**Computed values of density of states near the Fermi level, degree of spin polarisation near the Fermi level, band gap and maximum atomic spin moment, crystals that contain oxygen**

Here you find 8 crystals that contain oxygen, each with its density of states near the Fermi level, degree of spin polarisation near the Fermi level, band gap and maximum atomic spin moment. These numbers come from r2SCAN+rVV10 calculations run in the unnamed code. Before these calculations, all structures were relaxed with r2SCAN.

```
crystal,structure,DOS within 0.2 eV of the Fermi level (states/eV per atom),degree of spin polarisation (%),band gap (eV),max. spin moment of an atom (μB)
SrMn2BiO6,I4mm,0.1,100,0.0,2.9
SrRuO3,Imma,0.2,99,0.0,1.1
Sr2VO4,I4/mmm,0.3,97,0.0,0.8
SrRuO3,I4/mcm,0.2,90,0.0,1.1
TiRuO4,Cmmm,0.4,90,0.0,1.1
SrRuO3,cubic perovskite,0.2,66,0.0,1.2
Ba2FeBiO6,Fm-3m,0.1,56,0.0,2.8
Sr2MnO3,Immm,0.1,4,0.0,3.2
```

The density of states near the Fermi level and the maximum atomic spin moment tend to move in opposite directions: where the density of states near the Fermi level is higher, the maximum atomic spin moment is usually smaller. TiRuO4 and Sr2VO4 go against this tendency. With a density of states near the Fermi level of 0.4 states/eV per atom, TiRuO4 is above Sr2VO4 (0.3 states/eV per atom), while the maximum atomic spin moment of TiRuO4, 1.1 μB, is larger than that of Sr2VO4, 0.8 μB. The mean maximum atomic spin moment is 1.1 μB for the 4 crystals that contain ruthenium and 2.4 μB for all others. Looking at the maximum atomic spin moment column, the values range from 0.8 μB for Sr2VO4 up to 3.2 μB for Sr2MnO3.